The maximum gap near the Fermi level, outward shift of the neighbours and maximum shift of a host atom of point defects in crystals that contain scandium

This section treats 16 point defects in crystals that contain scandium. The table gives their maximum gap near the Fermi level, outward shift of the neighbours and maximum shift of a host atom, each computed with r2SCAN in VASP 6.6.1.

| crystal | crystal structure | defect | max. gap near the Fermi level (eV) | mean outward shift of neighbours (Å) | max. shift of a host atom (Å) |
|---|---|---|---|---|---|
| ScPtSb | half-Heusler | Pt vacancy, cell of 23 atoms | 0.3 | -0.07 | 0.12 |
| YSc5N6 | P2/m | Y-on-Sc antisite (site 1 of 3), cell of 24 atoms | 0.4 | 0.06 | 0.06 |
| Sc3AlN4 | P2/m | N vacancy (site 6 of 6), cell of 31 atoms | 0.4 | 0.06 | 0.07 |
| YSc3AlN5 | Cm | Y-on-Sc antisite (site 1 of 3), cell of 30 atoms | 0.6 | 0.07 | 0.10 |
| ScAlN2 | P4/mmm | N vacancy (next to 2 Al and 4 Sc), cell of 31 atoms | 0.7 | 0.06 | 0.13 |
| YScAlN3 | Cm | Sc-on-Y antisite (site 2 of 2), cell of 24 atoms | 0.8 | -0.06 | 0.08 |
| Sc3InN4 | Pm-3m | In-on-Sc antisite, cell of 32 atoms | 0.9 | 0.05 | 0.07 |
| YSc2In2N5 | R3m | Y-on-Sc antisite (site 2 of 2), cell of 30 atoms | 1.2 | 0.07 | 0.07 |
| ScAl2N3 | Cm | N vacancy (site 1 of 6), cell of 35 atoms | 1.2 | -0.07 | 0.10 |
| Y2ScInN4 | I-4m2 | Y-on-Sc antisite, cell of 32 atoms | 1.2 | 0.06 | 0.09 |
| KMgScN2 | P-4m2 | Mg vacancy, cell of 39 atoms | 1.5 | 0.17 | 0.29 |
| Sc2AlInN4 | Pmm2 | Al-on-In antisite, cell of 32 atoms | 1.6 | -0.12 | 0.14 |
| ScZnInO4 | R3m | Sc-on-Zn antisite, cell of 28 atoms | 2.6 | 0.00 | 0.22 |
| Sc2GaInO6 | R3 | In vacancy, cell of 39 atoms | 3.1 | 0.18 | 0.29 |
| YScSi2O7 | C2 | O vacancy (site 1 of 4), cell of 32 atoms | 3.2 | -0.11 | 0.35 |
| ScAlIn2O6 | R3 | Al-on-In antisite (site 2 of 2), cell of 40 atoms | 3.5 | -0.18 | 0.25 |

For the maximum gap near the Fermi level, the Al-on-In antisite in ScAlIn2O6 marks the upper end of the table at 3.5 eV, and the Pt vacancy in ScPtSb marks the lower end at 0.3 eV. The table shows a general tendency for the maximum shift of a host atom to rise as the maximum gap near the Fermi level rises.

One exception concerns the In-on-Sc antisite in Sc3InN4 and the Pt vacancy in ScPtSb: the In-on-Sc antisite in Sc3InN4 has the larger maximum gap near the Fermi level, 0.9 eV compared with 0.3 eV, but its maximum shift of a host atom, 0.07 Å, is smaller than the 0.12 Å of the Pt vacancy in ScPtSb. If we separate the 4 crystals that contain oxygen from the rest, their mean maximum gap near the Fermi level is 3.1 eV, against 0.9 eV for the remainder.